### Calculated net spin moments per atom, crystals of four elements

We calculate net spin moments per atom for 7 crystals of four elements with vdW-DF-cx, running SIESTA 5.4.2, and list the results below. We take structures that were relaxed beforehand with r2SCAN, not with the method of these calculations. The mean atomic mass is not a calculated result. It follows directly from the formula.

| crystal | structure | mean atomic mass (u) | net moment per atom (μB) |
|---|---|---|---|
| Na4CuPdF8 | P-1 | 30 | 0.1 |
| HfTi2MoO8 | Pmmm | 42 | 0.2 |
| TaNbV2O8 | C222 | 42 | 0.3 |
| La2TiFeO6 | Fm-3m | 48 | 0.4 |
| HfTi2TaO8 | Pmmm | 49 | 0.0 |
| AlFeBi2O6 | R3 | 60 | 0.5 |
| ScFeAu2O4 | C2/m | 70 | 0.0 |

In this table the mean atomic mass and the net spin moment per atom show no clear relation.